Using VASP, PBE calculations were carried out for 9 crystals that contain gallium. The table holds their calculated volume per atom, density and formation energy.

| crystal | structure | volume per atom (Å³) | density (g/cm³) | formation energy (eV/atom) |
|---|---|---|---|---|
| GaIn2BiS6 | R3 | 23.08 | 5.040 | −0.432 |
| YGa3B4O12 | R32 | 9.94 | 4.456 | −2.370 |
| Zr6Ga2Ag | P-62m | 21.05 | 6.965 | −0.265 |
| SrAl3Ga | Cccm | 22.34 | 3.543 | −0.272 |
| NaSrGa6 | P4/mmm | 21.56 | 5.093 | −0.107 |
| GaIn4N5 | R3m | 15.25 | 6.524 | 0.034 |
| Ga4In2As5P | Pm | 25.12 | 5.035 | −0.302 |
| GaInTeS | Pm | 31.11 | 4.592 | −0.377 |
| Zn3AlGa4 | Imm2 | 18.47 | 5.642 | 0.051 |

A higher density tended to go with a higher formation energy. GaIn2BiS6 and SrAl3Ga went against this tendency. GaIn2BiS6 had the higher density (5.040 g/cm³ against 3.543 g/cm³), yet its formation energy (−0.432 eV/atom) was lower than that of SrAl3Ga (−0.272 eV/atom). The density was highest for Zr6Ga2Ag, with 6.965 g/cm³, and lowest for SrAl3Ga, with 3.543 g/cm³.